The following table gathers calculated density, minimum direct gap and lattice parameter a for 8 crystals of space group P3m1 that contain arsenic. The calculations were performed in the unnamed plane-wave code at the HSE06 level. It should be borne in mind that the mean atomic mass follows from the formula rather than from the calculations.

\begin{tabular}{lrrrr}
\hline
crystal & mean atomic mass (u) & density (g/cm³) & minimum direct gap (eV) & a (Å) \\
\hline
GaB2SbAs2 & 60.5 & 5.6 & 1.0 & 3.6900 \\
AlIn3As4 & 83.9 & 5.2 & 0.8 & 4.2332 \\
Ga6SbAs4P & 72.6 & 5.1 & 0.4 & 4.0343 \\
In4AsP3 & 78.4 & 4.9 & 1.1 & 4.2021 \\
AlIn5As3P3 & 76.6 & 4.9 & 1.1 & 4.1946 \\
Al2GaSbAs2 & 65.9 & 4.4 & 0.7 & 4.1335 \\
Al2Ga4As3P3 & 54.2 & 4.2 & 1.8 & 3.9307 \\
Al6SbAs4P & 51.2 & 3.6 & 1.3 & 4.0398 \\
\hline
\end{tabular}

The lattice parameter a ranges from 3.6900 Å for GaB2SbAs2 to 4.2332 Å for AlIn3As4. Taken as a whole, the table shows the mean atomic mass increasing with the lattice parameter a, albeit not in every case. Compare Al6SbAs4P with GaB2SbAs2: the lattice parameter a is larger for Al6SbAs4P (4.0398 Å, against 3.6900 Å), whereas the mean atomic mass is lower (51.2 u, against 60.5 u). Ga6SbAs4P and Al6SbAs4P have almost the same lattice parameter a (4.0343 Å and 4.0398 Å), but clearly different mean atomic masses: 72.6 u and 51.2 u.